## Point defects in crystals that contain tungsten: distance to the site's neighbours and change in volume per atom

Listed in this table are 9 point defects in crystals that contain tungsten, together with their distance to the site's neighbours and change in volume per atom. All values were calculated with r2SCAN+D3(BJ) using VASP.

| crystal | crystal structure | defect | mean distance to neighbours (Å) | change in volume (%) |
|---|---|---|---|---|
| WTeSe | P-6m2 | Bi-doped, cell of 24 atoms | 3.03 | 6.24 |
| WSe2 | P6_3/mmc | Te-doped, cell of 24 atoms | 2.70 | 3.84 |
| W5Te4Se2S4 | Cm | 10% Sb | 2.72 | 3.51 |
| WMoSe4 | Pmma | I-doped, cell of 24 atoms | 2.79 | 1.71 |
| NbW2MoS8 | P-6m2 | 3.12% Sb | 2.92 | 1.19 |
| WS2 | P6_3/mmc | 25% Al | 2.36 | 0.22 |
| NbW3SeS7 | P3m1 | Cl-doped, cell of 36 atoms | 2.52 | 0.02 |
| W3MoS8 | P-6m2 | Cl-doped, cell of 36 atoms | 2.52 | -0.10 |
| W4Te3Se5 | P3m1 | 20% P | 2.39 | -1.23 |

Taken as a whole, the table shows a larger change in volume per atom for crystals whose distance to the site's neighbours is larger. The tendency does not hold for NbW2MoS8 with 3.12% Sb and Te-doped WSe2. With a distance to the site's neighbours of 2.92 Å, NbW2MoS8 with 3.12% Sb lies above Te-doped WSe2 at 2.70 Å, yet the change in volume per atom of NbW2MoS8 with 3.12% Sb is smaller, with 1.19 % against 3.84 %. The distance to the site's neighbours ranges from 2.36 Å for WS2 with 25% Al to 3.03 Å for Bi-doped WTeSe.